## Calculated formation energy and density of crystals of space group Pmmn

The table lists the formation energy and density of 8 crystals of space group Pmmn, calculated with PBEsol in VASP.

| crystal | formation energy (eV/atom) | density (g/cm³) |
|---|---|---|
| Au3Pd | -0.070 | 17.71 |
| Ag2PdSn | -0.223 | 10.66 |
| Cu3Ag | 0.082 | 9.73 |
| ZrHfSi2 | -0.589 | 7.77 |
| Ta2O5 | -2.903 | 7.58 |
| SnPbH2O | -0.273 | 7.30 |
| MgCu2O3 | -1.319 | 5.56 |
| Ti2CN | -1.470 | 5.27 |

Au3Pd has the highest density of all entries, 17.71 g/cm³, while Ti2CN has the lowest density, 5.27 g/cm³. Crystals with a higher density tend to have a higher formation energy, although not without exception. Compared with MgCu2O3, Ta2O5 has a higher density (7.58 g/cm³ against 5.56 g/cm³) and nevertheless a lower formation energy (-2.903 eV/atom against -1.319 eV/atom). For the 3 crystals that contain oxygen, the mean density is 6.81 g/cm³. For the remaining crystals it is 10.23 g/cm³.